Formation energy, density of states near the Fermi level, density and mean nearest-neighbour distance of crystals of space group Pm

The table below lists the formation energy, density of states near the Fermi level, density and mean nearest-neighbour distance of 12 crystals of space group Pm, all calculated with PBEsol in VASP.

```
crystal        formation energy (eV/atom)  DOS within 0.2 eV of the Fermi level (states/eV per atom)  density (g/cm³)  mean nearest-neighbour distance (Å)
ZrHfTaSi                           −0.279                                                       0.90           10.621                               2.6696
Co3Ni3Pt2                           0.037                                                       1.14           12.984                               2.4607
Ti3WSi4                            −0.653                                                       0.56            6.399                               2.4565
Ti2CoNiPd2Si2                      −0.479                                                       0.68            7.569                               2.4270
Nb3NiSi4                           −0.507                                                       0.49            6.471                               2.4139
In3Ni4Si3                          −0.255                                                       0.44            7.400                               2.4077
HfV2NiSi4                          −0.474                                                       0.63            6.910                               2.3960
HfTi2Ni2Si3                        −0.520                                                       1.01            6.984                               2.3714
NiPd3Ir2Si3                        −0.615                                                       0.51           11.651                               2.3635
CoPt3Si3Ge                         −0.663                                                       0.28           11.614                               2.3618
VNiSiGe                            −0.270                                                       0.46            6.482                               2.3495
Ni3RuSiGe3                         −0.419                                                       0.27            8.243                               2.3438
```

At the top end of the density of states near the Fermi level range sits Co3Ni3Pt2 with 1.14 states/eV per atom, and at the bottom end sits Ni3RuSiGe3 with 0.27 states/eV per atom. On the whole, density of states near the Fermi level and mean nearest-neighbour distance go together here: where the density of states near the Fermi level is higher, the mean nearest-neighbour distance is usually larger too. Exceptions exist. For HfTi2Ni2Si3, the density of states near the Fermi level is 1.01 states/eV per atom and the mean nearest-neighbour distance 2.3714 Å, for Ti3WSi4 they are 0.56 states/eV per atom and 2.4565 Å, so the density of states near the Fermi level of HfTi2Ni2Si3 is higher while its mean nearest-neighbour distance is smaller. NiPd3Ir2Si3 and In3Ni4Si3 are another exception: NiPd3Ir2Si3 has the higher density of states near the Fermi level (0.51 states/eV per atom against 0.44 states/eV per atom), yet its mean nearest-neighbour distance is smaller (2.3635 Å against 2.4077 Å). The 3 crystals that contain germanium have a mean density of states near the Fermi level of 0.34 states/eV per atom. The rest average 0.71 states/eV per atom.